For 9 films with (100) faces that contain sulfur we calculated the electron affinity and minimum direct gap with LDA, using CP2K 2026.2, and the results are collected in the following table. The calculations start from structures that had already been relaxed with r2SCAN.

```
crystal	crystal structure	film	electron affinity (eV)	minimum direct gap (eV)
CsCSN(100)	Pnma	12.3 Å	1.60	3.946
LaCuSO(100)	P4/nmm	3.9 Å	3.21	1.288
Zn2CdSeS2(100)	I-4m2	4.0 Å	3.72	2.202
Zn5SeS4(100)	Imm2	7.7 Å	3.77	2.243
Zn5TeS4(100)	I-4m2	5.9 Å	3.80	1.383
ZnCd2Se2S(100)	I-4m2	6.3 Å	4.25	1.497
Cd5Se4S(100)	Immm	3.9 Å	4.29	1.610
InAgS2(100)	Pna2_1	10.5 Å	5.12	0.802
CdAg2SiS4(100)	I-42m	11.0 Å	5.20	1.206
```

CsCSN(100) has the largest minimum direct gap here, 3.946 eV, while InAgS2(100) has the smallest minimum direct gap, 0.802 eV. The minimum direct gap and the electron affinity mostly move in opposite directions here. Not every pair fits. Cd5Se4S(100) has a minimum direct gap of 1.610 eV and LaCuSO(100) one of 1.288 eV, so the minimum direct gap of Cd5Se4S(100) is larger, but the electron affinity of Cd5Se4S(100) is larger: 4.29 eV, compared with 3.21 eV for LaCuSO(100).